## The band gap, density and mean nearest-neighbour distance of crystals that contain barium

The following table gives the calculated band gap, density and mean nearest-neighbour distance of 19 crystals that contain barium. The calculations were carried out with LDA in GPAW 26.7.0. The column of mean atomic masses is derived from the formulae and does not depend on the calculations.

```
crystal,structure,band gap (eV),density (g/cm³),mean nearest-neighbour distance (Å),mean atomic mass (u)
BaSrZr2O6,P4/mmm,3.2,6.0,2.2163,50
BaSr3Te4,Pm-3m,1.4,5.2,3.3136,114
BaCl2,Pnma,4.6,4.3,3.0504,69
BaBrF,P4/nmm,4.6,5.5,2.8472,79
Ba2GeO4,I4/mmm,2.5,6.8,2.1384,59
Ba2CaBiN,P4/mmm,0.0,6.1,2.7945,108
BaCaH4,P-6m2,0.2,3.7,2.4302,30
BaTi2PbO6,Fm-3m,1.8,7.4,2.1215,54
BaAuAs,P6_3/mmc,0.0,8.7,2.8705,136
BaIF,P4/nmm,3.7,5.9,2.9305,94
BaO,P4/nmm,3.3,6.6,2.5544,77
BaLiP,P6_3/mmc,0.8,4.0,2.8190,58
BaPb3,R-3m,0.0,10.1,3.3211,190
Ba2ScSbS6,Fm-3m,0.0,4.5,2.6466,63
BaZr2PbO6,P4/mmm,3.3,7.4,2.2239,62
BaSrTiSnO6,F-43m,3.2,6.4,2.1258,49
BaI2,Pnma,2.9,5.6,3.4275,130
Ba2Sr2CaO5,Cm,2.2,5.5,2.4596,57
Ba2TiSbS6,P-3m1,0.0,4.6,2.6244,64
```

The mean atomic mass tends to be higher where the mean nearest-neighbour distance is larger. An exception is provided by BaCl2 and Ba2CaBiN. The mean nearest-neighbour distance is larger for BaCl2, at 3.0504 Å compared with 2.7945 Å, yet the mean atomic mass of BaCl2 is lower, at 69 u compared with 108 u. The values of the mean nearest-neighbour distance extend from 2.1215 Å, obtained for BaTi2PbO6, up to 3.4275 Å, obtained for BaI2. The comparison of BaAuAs with BaLiP is instructive. With a mean nearest-neighbour distance of 2.8705 Å and 2.8190 Å, respectively, the two are almost alike in this respect, but their mean atomic masses of 136 u and 58 u are clearly distinct.